All values of gap between filled and empty levels and maximum atomic spin moment in this table come from PBE calculations performed with CP2K on 12 point defects in crystals that contain potassium. Structural relaxation had been carried out separately with r2SCAN, prior to the calculations reported here.

```json
[
  {"crystal": "CsRbKCrF6", "crystal structure": "F-43m", "defect": "Cs-on-Rb antisite, cell of 40 atoms", "gap between filled and empty levels (eV)": 2.674, "max. spin moment of an atom (μB)": 3.006},
  {"crystal": "K2WO4", "crystal structure": "C2/m", "defect": "W vacancy, cell of 27 atoms", "gap between filled and empty levels (eV)": 2.121, "max. spin moment of an atom (μB)": 1.575},
  {"crystal": "KClO3", "crystal structure": "P2_1/m", "defect": "Te-doped, cell of 40 atoms", "gap between filled and empty levels (eV)": 0.794, "max. spin moment of an atom (μB)": 0.264},
  {"crystal": "KNbO3", "crystal structure": "R3m", "defect": "Ru-doped, cell of 35 atoms", "gap between filled and empty levels (eV)": 0.749, "max. spin moment of an atom (μB)": 1.779},
  {"crystal": "KNaCl2", "crystal structure": "P4/mmm", "defect": "Te-doped, cell of 32 atoms", "gap between filled and empty levels (eV)": 0.405, "max. spin moment of an atom (μB)": 0.860},
  {"crystal": "KSn2Cl5", "crystal structure": "I4/mcm", "defect": "25% In", "gap between filled and empty levels (eV)": 0.305, "max. spin moment of an atom (μB)": 0.616},
  {"crystal": "KAuS", "crystal structure": "Cmcm", "defect": "Bi-doped, cell of 24 atoms", "gap between filled and empty levels (eV)": 0.266, "max. spin moment of an atom (μB)": 0.895},
  {"crystal": "KNaSe", "crystal structure": "half-Heusler", "defect": "Sb-doped, cell of 24 atoms", "gap between filled and empty levels (eV)": 0.000, "max. spin moment of an atom (μB)": 0.909},
  {"crystal": "KTaO3", "crystal structure": "cubic perovskite", "defect": "Ta vacancy, cell of 34 atoms", "gap between filled and empty levels (eV)": 0.000, "max. spin moment of an atom (μB)": 0.667},
  {"crystal": "K3TaNb2O9", "crystal structure": "Cm", "defect": "11.1% N", "gap between filled and empty levels (eV)": 0.000, "max. spin moment of an atom (μB)": 0.865},
  {"crystal": "K2NaAlF6", "crystal structure": "Fm-3m", "defect": "Pb-doped, cell of 40 atoms", "gap between filled and empty levels (eV)": 0.000, "max. spin moment of an atom (μB)": 0.798},
  {"crystal": "K2MnS2", "crystal structure": "Ibam", "defect": "25% As", "gap between filled and empty levels (eV)": 0.000, "max. spin moment of an atom (μB)": 4.453}
]
```

Comparing the gap between filled and empty levels with the maximum atomic spin moment across the table reveals no systematic trend.